## Net spin moments per atom for a set of crystals that contain manganese

For 6 crystals that contain manganese, the net spin moments per atom were calculated with TPSS using VASP. The results are collected in the following table. The geometries were not relaxed in these calculations but taken from an earlier relaxation with LDA. The column for mean atomic mass requires no calculation of the kind described above. It is determined by the formula.

<table>
<tr><th>crystal</th><th>structure</th><th>mean atomic mass (u)</th><th>net moment per atom (μB)</th></tr>
<tr><td>Sr2TiMnS6</td><td>Fm-3m</td><td>47.0</td><td>0.30</td></tr>
<tr><td>Sr2TiMnO6</td><td>Fm-3m</td><td>37.4</td><td>0.30</td></tr>
<tr><td>MnGaPt</td><td>P6_3/mmc</td><td>106.6</td><td>1.13</td></tr>
<tr><td>Sr2TiMnSe6</td><td>Fm-3m</td><td>75.2</td><td>0.37</td></tr>
<tr><td>La2MnRuO6</td><td>Fm-3m</td><td>53.0</td><td>0.39</td></tr>
<tr><td>Gd2MnRuO6</td><td>Fm-3m</td><td>56.7</td><td>1.77</td></tr>
</table>

Of the crystals in the table, 3 contain titanium. Their mean net spin moment per atom is 0.32 μB, while that of the other crystals is 1.10 μB. On the whole, the net spin moment per atom is larger where the mean atomic mass is higher, though the tendency is not strict. Comparing MnGaPt with Gd2MnRuO6 gives a counterexample. The mean atomic mass is higher for MnGaPt (106.6 u against 56.7 u), while the net spin moment per atom is smaller (1.13 μB against 1.77 μB).